The table lists the distance to the site's neighbours, change in volume per atom and substitution energy of 13 indium-doped crystals, calculated with PBEsol in GPAW.

```
crystal   crystal structure                      defect  mean distance to neighbours (Å)  change in volume (%)  substitution energy (eV)
GaCuSe2               I-42d  In-doped, cell of 32 atoms                            2.586                 1.358                      0.27
Ga8SbAs7                R3m  In-doped, cell of 48 atoms                            2.605                 0.852                      0.26
Ge                  diamond  In-doped, cell of 32 atoms                            2.570                 1.248                      0.63
Si5C3                 P-43m  In-doped, cell of 32 atoms                            2.379                 1.438                      3.89
KCd13                 Fm-3c  In-doped, cell of 28 atoms                            2.996                 0.519                      0.32
Si2GeSn                Pmm2  In-doped, cell of 24 atoms                            2.719                 1.772                      0.55
Li5Tl2                 R-3m  In-doped, cell of 28 atoms                            3.052                -0.152                     -0.06
Si3Ge                 P-6m2  In-doped, cell of 32 atoms                            2.530                 1.609                      1.01
Si6GeSn               P-42m  In-doped, cell of 32 atoms                            2.513                -0.091                      0.66
SiGe                 P6_3mc  In-doped, cell of 32 atoms                            2.526                 1.742                      0.89
Cu3Ge                 P-6m2  In-doped, cell of 36 atoms                            2.718                 1.484                      0.49
Al5GaAs6               P3m1  In-doped, cell of 48 atoms                            2.583                 0.827                      0.32
Ga3AlAs4               Pmm2  In-doped, cell of 32 atoms                            2.596                 1.261                      0.31
```

Of all entries, In-doped Si5C3 has the highest substitution energy (3.89 eV) and In-doped Li5Tl2 the lowest substitution energy (-0.06 eV). Compared pair by pair, the crystal whose distance to the site's neighbours is larger usually has the lower substitution energy. In-doped Si2GeSn and In-doped GaCuSe2 run counter to this tendency. The distance to the site's neighbours of In-doped Si2GeSn (2.719 Å) exceeds that of In-doped GaCuSe2 (2.586 Å), whereas the substitution energy of In-doped Si2GeSn (0.55 eV) is higher than that of In-doped GaCuSe2 (0.27 eV).

The defects carry no charge. Atoms removed or added are exchanged with the pure elements.